The table lists 17 films that contain ruthenium with their work function and density of states near the Fermi level. All values were calculated with PBEsol in Quantum ESPRESSO 7.5.

| crystal | crystal structure | film | work function (eV) | DOS within 0.2 eV of the Fermi level (states/eV per atom) |
|---|---|---|---|---|
| ZrRuAs(10-10) | P-62m | 5.7 Å | 3.8 | 0.8 |
| Al6CuRu2(100) | C2/m | 16.7 Å | 4.0 | 0.3 |
| TiRuMo2N2(100) | Imm2 | 6.3 Å | 4.1 | 0.7 |
| RuMo(11-20) | WC type | 4.1 Å | 4.2 | 1.3 |
| TiNbAl2Ru(110) | I4mm | 6.5 Å | 4.3 | 0.6 |
| RuO2(001) | – | 8 Å, Ru at the surface | 4.4 | 0.5 |
| Al4NiRu(11-20) | R-3m | 8.1 Å | 4.5 | 0.5 |
| Co2RhRu2(11-20) | R3m | 6.5 Å | 4.6 | 1.4 |
| NiRuGe2(001) | P2_1 | 14.2 Å | 4.6 | 0.5 |
| HfTiRu2(110) | – | 9 Å, Ti at the surface | 4.6 | 0.7 |
| NiCuRu2(11-20) | R-3m | 5.2 Å | 4.6 | 1.6 |
| TiAlRu2(110) | Heusler | 6.4 Å | 4.7 | 0.7 |
| RuW3Mo(100) | – | 13 Å, Ru at the surface | 4.7 | 0.9 |
| Al2NiAgRu(110) | I4mm | 8.4 Å | 4.8 | 0.5 |
| ZnCoRuGe(110) | F-43m | 6.2 Å | 4.8 | 1.0 |
| Ru2AsP(100) | Pmn2_1 | 8.0 Å | 4.9 | 0.6 |
| Ti2Ru2SeO7(010) | – | 13 Å, Se at the surface | 5.0 | 0.6 |

Here the work function does not follow the density of states near the Fermi level in any clear way. The work function reaches its maximum for Ti2Ru2SeO7(010) and its minimum for ZrRuAs(10-10). The two values are 5.0 eV and 3.8 eV.